# Elastic constant C33 and formation energy across crystals that contain molybdenum

The table below lists elastic constant C33 and formation energy for 6 crystals that contain molybdenum. All values were calculated with LDA in VASP.

```
crystal             C33 (GPa)  formation energy (eV/atom)
MoAsBr (R3m)             67.8                     -0.3710
Li2ZrMoO6 (R-3)         252.6                     -2.8177
MoAs (I4_1md)           270.4                     -0.2712
NbMo2 (I4/mmm)          441.3                     -0.0988
TiTaW2Mo4 (P4/mmm)      480.0                     -0.1490
TaMoC2 (P-6m2)          855.6                     -0.2384
```

Crystals with a higher formation energy mostly have a higher elastic constant C33 as well. It is a tendency, not a strict rule. NbMo2 and TaMoC2 go against this. NbMo2 has the higher formation energy, -0.0988 eV/atom against -0.2384 eV/atom. Yet its elastic constant C33 is lower, 441.3 GPa against 855.6 GPa.